**Calculated lattice parameter b, density of states near the Fermi level and lattice parameter c of crystals of space group Cmmm that contain fluorine**

The table below lists the lattice parameter b, density of states near the Fermi level and lattice parameter c of 11 crystals of space group Cmmm that contain fluorine. All values were calculated with PBEsol in VASP.

```
crystal    b (Å)  DOS within 0.2 eV of the Fermi level (states/eV per atom)  c (Å)
NbAsF     9.6079                                                       0.58   2.75
YAg2Te2F  9.0945                                                       0.22   4.22
VAsF      8.8177                                                       0.67   3.13
VPF       8.4608                                                       0.55   2.91
NbNF      7.5469                                                       0.52   2.97
VNF       6.9673                                                       0.41   2.88
MnCrF4    6.7194                                                       0.36   3.36
MnCoF4    6.7077                                                       0.49   3.21
MgPdF4    6.6475                                                       0.79   3.37
MgCuF4    6.5482                                                       0.52   3.14
CrNiF4    6.4720                                                       0.64   3.29
```

Knowing the lattice parameter c of a crystal in this set tells one little about its density of states near the Fermi level. The density of states near the Fermi level increases at each step of the series VNF 0.41 states/eV per atom, VPF 0.55 states/eV per atom, VAsF 0.67 states/eV per atom, in which one element moves down its group while the rest stays the same. Although the lattice parameter c of MnCrF4 (3.36 Å) is close to that of MgPdF4 (3.37 Å), the two differ clearly in density of states near the Fermi level, with 0.36 states/eV per atom and 0.79 states/eV per atom.